## Calculated values of Young's modulus, transverse speed of sound, mean nearest-neighbour distance and elastic constant C11 for a set of crystals of space group P4/mmm that contain sulfur

We ran PBE calculations in VASP for 9 crystals of space group P4/mmm that contain sulfur, and the table shows the resulting Young's modulus, transverse speed of sound, mean nearest-neighbour distance and elastic constant C11.

```
crystal	Young's modulus (GPa)	transverse speed of sound (km/s)	mean nearest-neighbour distance (Å)	C11 (GPa)
SnPbTeS	66	2.0	3.11	77.21
Sn2TeS	67	2.2	3.08	80.96
Cd2TeS	69	2.0	2.93	90.28
Mg2TeS	92	3.1	2.81	107.89
MgSnS2	86	2.9	2.79	103.71
LiInS	44	2.1	2.56	62.59
CaZrSO2	156	4.1	2.33	315.94
CaSnSO2	140	3.6	2.31	250.51
CaTiSO2	180	4.6	2.21	307.61
```

At the upper end of the mean nearest-neighbour distance range is SnPbTeS, with 3.11 Å. At the lower end is CaTiSO2, with 2.21 Å. As a rule of thumb for this set, the higher the transverse speed of sound, the smaller the mean nearest-neighbour distance, with some exceptions. An example that goes the other way: the transverse speed of sound of Mg2TeS (3.1 km/s) is higher than that of LiInS (2.1 km/s), and still Mg2TeS has a larger mean nearest-neighbour distance, 2.81 Å compared with 2.56 Å.